**Calculated shear modulus, bulk modulus and formation energy of crystals of space group Fmm2**

Here we look at 12 crystals of space group Fmm2. Their shear modulus, bulk modulus and formation energy were calculated with r2SCAN, using the unnamed code, and are collected in the table.

```
crystal,shear modulus (GPa),bulk modulus (GPa),formation energy (eV/atom)
ZnCu2PbSe2S2,22.7,64.11,-0.45
Si9Ge2Sn,46.2,78.61,0.15
TiZnCu2Se2S2,21.6,76.46,-0.82
ZnCd3Te2Se2,16.9,47.87,-0.65
Si3Sn,40.4,71.52,0.21
Ga3InSb2As2,34.6,57.25,-0.30
Si9GeSn2,43.2,74.76,0.18
SiSn3,25.2,47.14,0.18
Na3PSe2S2,12.7,24.10,-0.99
ZnCu2SnSe2S2,29.0,70.33,-0.52
K3PSe2S2,7.8,18.13,-1.10
AlGaIn2As2P2,39.1,71.29,-0.46
```

Crystals with a higher formation energy mostly have a higher shear modulus as well. A case that runs against it is SiSn3, whose formation energy of 0.18 eV/atom exceeds the −0.46 eV/atom of AlGaIn2As2P2, while its shear modulus of 25.2 GPa is lower than the value for AlGaIn2As2P2, 39.1 GPa. Averaged over the 4 crystals that contain silicon, the formation energy is 0.18 eV/atom, against −0.66 eV/atom for the remaining crystals.